## Crystals that contain scandium: density and electronic permittivity

The table below lists the density and electronic permittivity of 7 crystals that contain scandium. All values were calculated with PBEsol using VASP.

```
crystal	density (g/cm³)	electronic relative permittivity
YScTaNbO8 (P2)	6.2	5.1
ScAuS2 (R-3m)	5.8	8.5
ScInF6 (R-3)	3.6	2.3
Sc2Ti2O7 (Fd-3m)	4.2	6.6
Sc2AlIn3N6 (C2/m)	6.6	8.8
Sc3InO6 (Cm)	4.7	4.6
ScGaInBN4 (P2/m)	4.8	7.1
```

There is a tendency in the table for the density to be higher where the electronic permittivity is higher. The tendency is not without exceptions. Compare ScGaInBN4 with YScTaNbO8: the electronic permittivity of ScGaInBN4, 7.1, is higher than the 5.1 of YScTaNbO8, and yet the density of ScGaInBN4, 4.8 g/cm³, is lower than that of YScTaNbO8, 6.2 g/cm³. The density ranges from 3.6 g/cm³ for ScInF6 to 6.6 g/cm³ for Sc2AlIn3N6.